### Crystals of space group Pmn2_1 that contain oxygen compared by minimum direct gap and lattice parameter a

The table below lists the minimum direct gap and lattice parameter a of 8 crystals of space group Pmn2_1 that contain oxygen. All values were calculated with LDA in VASP 6.6.1.

| crystal | minimum direct gap (eV) | a (Å) |
|---|---|---|
| SiGeO4 | 3.231 | 2.772 |
| SiPbO4 | 0.447 | 3.007 |
| InHO2 | 2.142 | 3.261 |
| TiWO5 | 0.924 | 3.772 |
| WSnO5 | 1.011 | 3.779 |
| TaNbO5 | 2.572 | 3.811 |
| HfWO5 | 0.746 | 3.812 |
| ZrWO5 | 1.058 | 3.818 |

Looking at the minimum direct gap column, the largest value is 3.231 eV for SiGeO4 and the smallest is 0.447 eV for SiPbO4. We see no clear trend connecting the lattice parameter a to the minimum direct gap here. The series TiWO5 0.924 eV, ZrWO5 1.058 eV, HfWO5 0.746 eV replaces one element by the next one down its group each time. The minimum direct gap does not follow a steady trend along it.